Crystals that contain magnesium: elastic constant C44 and mean nearest-neighbour distance

Here we look at 9 crystals that contain magnesium. Their elastic constant C44 and mean nearest-neighbour distance were calculated with r2SCAN, using GPAW, and are given in the table. Unlike the other columns, the mean atomic mass is taken from the formula and not from the calculations.

```
crystal	C44 (GPa)	mean nearest-neighbour distance (Å)	mean atomic mass (u)
CsKMgSe2 (P-4m2)	6.38	2.999	70.85
MgHg2S3 (P3m1)	13.95	2.514	86.94
Mg3Sn (Cu3Au type)	27.09	3.148	47.91
LiMg (CsCl type)	29.75	2.977	15.62
MgZn3Se4 (P-4m2)	34.52	2.469	67.04
MgAl (P4/mmm)	37.08	2.975	25.64
MgGeP2 (I-42d)	50.43	2.387	39.72
LiMgPd2 (Heusler)	52.65	2.660	61.02
MgSiP2 (I-42d)	56.13	2.328	28.58
```

Of all the crystals in the table, MgSiP2 has the highest elastic constant C44 (56.13 GPa) and CsKMgSe2 the lowest (6.38 GPa). Crystals with a higher elastic constant C44 mostly have a smaller mean nearest-neighbour distance. LiMg and MgHg2S3 depart from this pattern. The elastic constant C44 is higher for LiMg (29.75 GPa) than for MgHg2S3 (13.95 GPa), yet the mean nearest-neighbour distance of LiMg, at 2.977 Å, is larger than the 2.514 Å found for MgHg2S3.